Minimum direct gaps of crystals of four elements

We calculated the minimum direct gaps of 17 crystals of four elements with r2SCAN, running the calculations in VASP. The table gathers the results. Before these calculations, the crystal structures had been relaxed with a different method, LDA. Note the difference in origin: the mean atomic mass follows from the formula, not from the calculations.

| crystal | mean atomic mass (u) | minimum direct gap (eV) |
|---|---|---|
| SnPbTeSe (P3m1) | 133.1 | 1.1 |
| MgPbTeSe (P3m1) | 109.5 | 1.5 |
| Cs2YAsSe (P-6m2) | 101.7 | 0.4 |
| AlGaIn2As4 (R3m) | 78.3 | 0.5 |
| HfTiPb2O6 (P4/mmm) | 73.7 | 2.0 |
| CsLuNiO3 (Imm2) | 69.1 | 0.7 |
| Hf2NbIrO8 (Cmm2) | 64.2 | 1.0 |
| Ba2HfTiO6 (Amm2) | 59.7 | 3.4 |
| BaSrTe2O6 (Pm) | 57.6 | 2.2 |
| La2ScGaO6 (P4/mmm) | 48.8 | 3.4 |
| Sr3HfTi2O9 (P-3m1) | 45.4 | 3.0 |
| Sr2TiSnO6 (P4mm) | 43.8 | 3.8 |
| MgZn2CdO4 (Pm) | 41.4 | 1.2 |
| TaNbB2O8 (I-4m2) | 35.3 | 3.6 |
| BaTiV2O8 (I-4m2) | 34.6 | 1.8 |
| LiYS2O8 (Amm2) | 24.0 | 5.9 |
| Na2H2SO (Pm) | 16.0 | 4.1 |

Sort the rows by minimum direct gap and the mean atomic mass mostly drops as you go, so a larger minimum direct gap usually means a lower mean atomic mass. Ba2HfTiO6 and MgZn2CdO4 run against this tendency. Ba2HfTiO6 has the larger minimum direct gap of the two (3.4 eV and 1.2 eV), while its mean atomic mass is higher (59.7 u and 41.4 u). Group the crystals by whether they contain oxygen. The 13 that do have a mean minimum direct gap of 2.8 eV, the others one of 0.9 eV.